## Calculated band gap and density for crystals that contain oxygen

The table below contains 8 crystals that contain oxygen. For each of them it gives the band gap and density, which were calculated with rMS-RPBEl using VASP.

```
crystal         structure  band gap (eV)  density (g/cm³)
Cu2O         antifluorite           0.00              7.0
Ba2TiTaO6           Fm-3m           0.00              7.3
Cd3HgO4             Pm-3m           0.00              9.0
MgBi2O6              C2/m           0.26              6.9
Sr2ScRuO6           Fm-3m           0.33              5.2
GaAgO2               R-3m           0.62              7.0
Zr2HfTiS4O4            C2           0.80              4.4
Zr2HfTiS6O2            C2           1.02              3.8
```

In most cases, a crystal whose density is higher has a band gap that is smaller, although there are exceptions. GaAgO2 and MgBi2O6 go against this tendency. The density of GaAgO2 (7.0 g/cm³) is higher than that of MgBi2O6 (6.9 g/cm³), yet its band gap (0.62 eV) is larger than the band gap of MgBi2O6 (0.26 eV).

Of all crystals in the table, Cd3HgO4 has the highest density (9.0 g/cm³) and Zr2HfTiS6O2 the lowest (3.8 g/cm³). Among the crystals, 3 contain titanium. Their mean density is 5.2 g/cm³, compared with 7.0 g/cm³ for the others.